**Point defects in crystals that contain sodium: maximum gap near the Fermi level and maximum atomic spin moment**

The table gives maximum gap near the Fermi level and maximum atomic spin moment of 6 point defects in crystals that contain sodium. These are calculated values, obtained with LDA in Quantum ESPRESSO 7.5.

| crystal | crystal structure | defect | max. gap near the Fermi level (eV) | max. spin moment of an atom (μB) |
|---|---|---|---|---|
| NaLiNb2O6 | R3 | Nb vacancy (site 1 of 2), cell of 39 atoms | 1.68 | 0.132 |
| Na2SO4 | Fddd | 25% V | 3.99 | 0.140 |
| Na4SiGeO6 | Cm | Na vacancy (site 2 of 4), cell of 23 atoms | 3.55 | 0.180 |
| Na3ClO | Pm-3m | Na vacancy, cell of 34 atoms | 2.30 | 0.281 |
| Na4Br2O | I4/mmm | P-doped, cell of 35 atoms | 1.28 | 0.428 |
| Na6MnTe4 | P6_3mc | 12.5% Sb | 0.63 | 3.911 |

The trend is negative. Crystals whose maximum gap near the Fermi level is larger usually show a smaller maximum atomic spin moment. The Na vacancy in Na4SiGeO6 and the Nb vacancy in NaLiNb2O6 go against this. The Na vacancy in Na4SiGeO6 has the larger maximum gap near the Fermi level (3.55 eV against 1.68 eV), yet its maximum atomic spin moment is larger: 0.180 μB against 0.132 μB.